Take 10 crystals of four elements. Their Grüneisen parameter, band gap and formation energy, as listed below, were obtained from PBEsol calculations in VASP 6.6.1. One column is different. The mean atomic mass comes from the formula, not from the calculations.

| crystal | Grüneisen parameter at 300 K | band gap (eV) | mean atomic mass (u) | formation energy (eV/atom) |
|---|---|---|---|---|
| ScZrNi4Si4 (Cmmm) | 1.68 | 0.0 | 48.33 | -0.879 |
| BaMg2BiAs (C2/m) | 1.28 | 0.7 | 93.97 | -0.778 |
| Ba2Mg4SbAs3 (Cm) | 1.26 | 0.8 | 71.84 | -0.899 |
| BaSrCd4As4 (C2/m) | 1.44 | 0.2 | 97.43 | -0.624 |
| SrCaFe4As4 (Cmmm) | 1.56 | 0.0 | 65.08 | -0.592 |
| Hf2NbC2N (I4mm) | 1.83 | 0.0 | 81.32 | -1.239 |
| Hf4Si3GeS4 (I-42m) | 1.55 | 0.0 | 83.26 | -1.245 |
| SrCaPd4P4 (Cmmm) | 2.31 | 0.0 | 67.73 | -0.902 |
| K4CdAsP (R3m) | 1.20 | 0.7 | 53.53 | -0.361 |
| BaMg2SbAs (C2/m) | 1.26 | 0.8 | 76.52 | -0.855 |

SrCaPd4P4 has the largest Grüneisen parameter here, 2.31. K4CdAsP has the smallest, 1.20. The Grüneisen parameter and the band gap tend to go opposite ways. A larger Grüneisen parameter usually comes with a smaller band gap. There can be exceptions. Ba2Mg4SbAs3 and K4CdAsP break the pattern. The Grüneisen parameter of Ba2Mg4SbAs3 is larger: 1.26 against 1.20. But its band gap is larger: 0.8 eV against 0.7 eV. Now split the table. 6 crystals contain arsenic. Their mean Grüneisen parameter is 1.33. The others average 1.84.